### Crystals that contain barium: calculated band gaps

For 10 crystals that contain barium, the band gaps were calculated with PBE using Quantum ESPRESSO, and the results are collected in the table below. Structural relaxation was carried out separately, using PBEsol, before the properties were calculated. The mean atomic mass is derived from the formula alone and is included for reference.

| crystal | band gap (eV) | mean atomic mass (u) |
|---|---|---|
| BaMoO3 (cubic perovskite) | 0.00 | 56.26 |
| BaSc2HfO6 (Pmc2_1) | 3.62 | 50.17 |
| BaSrRu2O6 (Amm2) | 0.00 | 52.31 |
| Ba3SrNb2O9 (P-3m1) | 3.06 | 55.29 |
| BaCaZrHfO6 (Pmmm) | 3.48 | 54.31 |
| BaSrPdO3 (Imm2) | 0.41 | 63.23 |
| BaSr2Hf3O9 (P4/mmm) | 3.77 | 66.14 |
| Ba3ZrTi2O9 (P4mm) | 1.87 | 49.53 |
| Ba2ZrHfO6 (P4/mmm) | 3.36 | 64.04 |
| Ba2CuO3 (Immm) | 0.00 | 64.37 |

No clear trend links the mean atomic mass to the band gap across this set. Although the mean atomic mass of Ba2ZrHfO6 (64.04 u) is close to that of Ba2CuO3 (64.37 u), their band gap differs markedly: 3.36 eV against 0.00 eV. Band gaps calculated with PBE are usually smaller than measured ones.